A table of crystals that contain vanadium and their elastic constant C13 and elastic constant C44

We calculated the elastic constant C13 and elastic constant C44 for 9 crystals that contain vanadium with PET-OMat-S in UPET, and the results are listed below.

| crystal | structure | C13 (GPa) | C44 (GPa) |
|---|---|---|---|
| TaVMoP3 | P3m1 | 139 | 178 |
| NbV4C5 | I4/mmm | 123 | 164 |
| NbVC2 | P-6 | 141 | 110 |
| Ba2VAsO6 | P4/mmm | 71 | 96 |
| Sr2VMnO6 | P4/mmm | 86 | 90 |
| VGaPb2O6 | P4/mmm | 111 | 84 |
| Ti2V2CN | I-4m2 | 76 | 59 |
| VAg3 | P4/mmm | 86 | 48 |
| LaEuV2O8 | I-4m2 | 62 | 34 |

The elastic constant C44 runs from 34 GPa for LaEuV2O8 up to 178 GPa for TaVMoP3. As a general tendency, the elastic constant C13 is higher where the elastic constant C44 is higher. Ba2VAsO6 and VAg3 go against this. With 96 GPa, Ba2VAsO6 has the higher elastic constant C44 (for VAg3 it is 48 GPa), but the elastic constant C13 of Ba2VAsO6, 71 GPa, is lower than that of VAg3, 86 GPa.